In this table, 17 films that contain gallium appear with their mean nearest-neighbour distance, band gap and surface energy. None of the numbers were measured. All were calculated with PBEsol in Quantum ESPRESSO.

| crystal | crystal structure | film | mean nearest-neighbour distance (Å) | band gap (eV) | surface energy (J/m²) |
|---|---|---|---|---|---|
| LiGaO2(11-20) | R-3m | 5.8 Å | 1.9119 | 2.571 | 1.6 |
| Ga2O3(100) | C2/m | 11.9 Å | 1.8688 | 2.236 | 0.6 |
| GaP(110) | zinc blende | 3.8 Å | 2.2834 | 1.772 | 0.7 |
| ScGaO3(10-10) | P6_3/mmc | 11.4 Å | 1.9693 | 1.393 | 0.9 |
| GaAuO3(010) | Cc | 12.5 Å | 1.9134 | 1.362 | 0.6 |
| GaInSbAs(11-20) | R3m | 4.3 Å | 2.5138 | 1.201 | 0.5 |
| AlGaInN3(010) | Cm | 9.7 Å | 1.9080 | 1.189 | 1.8 |
| AlGaPN(010) | Cm | 7.0 Å | 1.9828 | 0.968 | 0.8 |
| GaSb(110) | zinc blende | 4.3 Å | 2.6051 | 0.910 | 0.5 |
| AlGaIn2N4(11-20) | R3m | 6.7 Å | 1.9430 | 0.902 | 1.5 |
| GaAlN2(110) | P4/mmm | 10.3 Å | 2.0480 | 0.667 | 1.2 |
| GaBi(001) | P4/nmm | 9.4 Å | 2.8870 | 0.000 | 0.3 |
| MgGaAu2(10-10) | P6_3/mmc | 7.6 Å | 2.6379 | 0.000 | 1.3 |
| Ti2Ga(10-10) | P6_3/mmc | 11.6 Å | 2.5905 | 0.000 | 2.3 |
| ZnGa4Ni(100) | C2/m | 6.7 Å | 2.3983 | 0.000 | 0.9 |
| GaNi2Sb(100) | Pmn2_1 | 3.7 Å | 2.3948 | 0.000 | 1.2 |
| Li2GaPd(110) | F-43m | 6.4 Å | 2.5133 | 0.000 | 1.1 |

A close match in band gap does not mean a close match in mean nearest-neighbour distance. GaSb(110) has 0.910 eV and AlGaIn2N4(11-20) 0.902 eV, yet the mean nearest-neighbour distance is 2.6051 Å for the one and 1.9430 Å for the other. Sorting by band gap brings out a trend: the mean nearest-neighbour distance is mostly smaller where the band gap is larger, even if not in every case. Not every pair follows this. GaInSbAs(11-20) has a larger band gap than GaAlN2(110), 1.201 eV against 0.667 eV, yet its mean nearest-neighbour distance is larger: 2.5138 Å against 2.0480 Å. Of the entries, 4 contain oxygen. Their mean band gap is 1.891 eV, while the remaining crystals average 0.585 eV.